**Results for zirconium-doped crystals: distance to the site's neighbours and change in volume per atom**

This table lists the distance to the site's neighbours and change in volume per atom of 6 zirconium-doped crystals. All values were calculated with MACE-MPA-0 in MACE.

| crystal | crystal structure | defect | mean distance to neighbours (Å) | change in volume (%) |
|---|---|---|---|---|
| MoN | P6_3mc | Zr-doped, cell of 32 atoms | 2.2447 | 2.151 |
| BaSrTi2O6 | P4mm | Zr-doped, cell of 30 atoms | 2.1016 | 2.640 |
| TaNbP2 | C2 | Zr-doped, cell of 36 atoms | 2.5664 | 0.993 |
| CdS | zinc blende | Zr-doped, cell of 32 atoms | 2.4535 | 0.147 |
| YTaO4 | P2/c | Zr-doped, cell of 24 atoms | 2.1488 | 2.261 |
| YSc2N3 | P-3m1 | Zr-doped, cell of 24 atoms | 2.2822 | 0.134 |

The largest change in volume per atom belongs to Zr-doped BaSrTi2O6 (2.640 %). The smallest change in volume per atom belongs to Zr-doped YSc2N3 (0.134 %). Crystals with a larger distance to the site's neighbours tend to have a smaller change in volume per atom. Take Zr-doped TaNbP2 and Zr-doped YSc2N3. The distance to the site's neighbours of Zr-doped TaNbP2 is larger, 2.5664 Å against 2.2822 Å. But its change in volume per atom is larger, 0.993 % against 0.134 %.